For 10 crystals of four elements, the table gives the density and volume per atom as obtained from r2SCAN calculations carried out with VASP 6.6.1.

```
crystal,structure,density (g/cm³),volume per atom (Å³)
Sc2GaInSe6,P-3m1,4.8,26.10
SnPbSbCl,R3m,6.4,31.33
Sc6TlSnB2,Fm-3m,5.0,20.30
YGaInN3,Imm2,7.1,12.35
Sr2HfRuO6,P4/mbm,7.2,12.75
Hf2Ti5IrSi8,Pm,7.0,15.12
V2Fe2BiAs,P-4m2,9.0,15.31
In2B2AsP3,R3m,4.6,18.77
NiAgPt2Si4,Pm,9.4,14.75
ZnBePb2As4,I-42m,6.5,25.07
```

There is a general tendency in the table for the volume per atom to be smaller when the density is higher. An exception is found in SnPbSbCl and In2B2AsP3, where the crystal with the higher density, SnPbSbCl (6.4 g/cm³ against 4.6 g/cm³), has the larger volume per atom, 31.33 Å³ against 18.77 Å³. The mean atomic mass of SnPbSbCl is 120.8 u, while that of In2B2AsP3 is 52.4 u. This difference is why SnPbSbCl ends up denser than In2B2AsP3, despite its larger volume per atom, since density is the mean atomic mass divided by the volume per atom. The highest density in the table belongs to NiAgPt2Si4 (9.4 g/cm³), the lowest to In2B2AsP3 (4.6 g/cm³). Among the entries, 3 crystals contain indium. Their density averages 5.5 g/cm³, while the others average 7.2 g/cm³.